Using VASP 6.6.1 with r2SCAN, the change in volume per atom, density of states near the Fermi level and distance to the site's neighbours were calculated for 14 point defects in crystals that contain molybdenum, and the table below gives the values.

```
crystal	crystal structure	defect	change in volume (%)	DOS within 0.4 eV of the Fermi level (states/eV per atom)	mean distance to neighbours (Å)
ZrMo2	cubic Laves	6.25% W	-0.061	0.565	2.69
Mo3Sb7	Im-3m	16.7% W	0.219	0.568	2.86
HfMoN2	P-6m2	11.1% Zr	0.256	0.259	2.33
TiMo3C2N2	P-3m1	25% O	0.067	0.395	2.26
WMo	CsCl type	25% Nb	1.281	0.470	2.75
TiMoN2	P-6m2	12.5% Sn	1.982	0.463	2.09
Nb3Mo3C5N	P31m	16.7% Bi	3.437	0.451	2.53
Nb2W2Mo	Cm	10% Zr	0.697	0.567	2.83
ZrMoN2	P-6m2	25% Hf	-0.558	0.457	2.30
TaWMoP3	Amm2	16.7% C	-4.234	0.363	2.37
W2Mo3N5	P-6m2	6.67% P	3.485	0.469	2.38
Nb2WMo	P2/m	25% Sc	1.632	0.892	2.83
Al7Pt3WMo	P312	11.1% Ga	0.594	0.440	2.78
Ir3Mo	P6_3/mmc	16.7% Nb	0.455	0.566	2.75
```

Among these crystals, the largest distance to the site's neighbours belongs to Mo3Sb7 with 16.7% W (2.86 Å) and the smallest distance to the site's neighbours to TiMoN2 with 12.5% Sn (2.09 Å). A tendency can be seen for the distance to the site's neighbours to be larger in crystals whose density of states near the Fermi level is higher. For TiMoN2 with 12.5% Sn and TaWMoP3 with 16.7% C the tendency does not hold. With 0.463 states/eV per atom, the density of states near the Fermi level of TiMoN2 with 12.5% Sn is higher than the 0.363 states/eV per atom of TaWMoP3 with 16.7% C, yet its distance to the site's neighbours, 2.09 Å, is smaller than 2.37 Å. A mean distance to the site's neighbours of 2.31 Å is found for the 6 crystals that contain nitrogen, compared with 2.73 Å for the others. Close in density of states near the Fermi level (0.470 states/eV per atom and 0.463 states/eV per atom), the crystals WMo with 25% Nb and TiMoN2 with 12.5% Sn are far apart in distance to the site's neighbours, at 2.75 Å and 2.09 Å.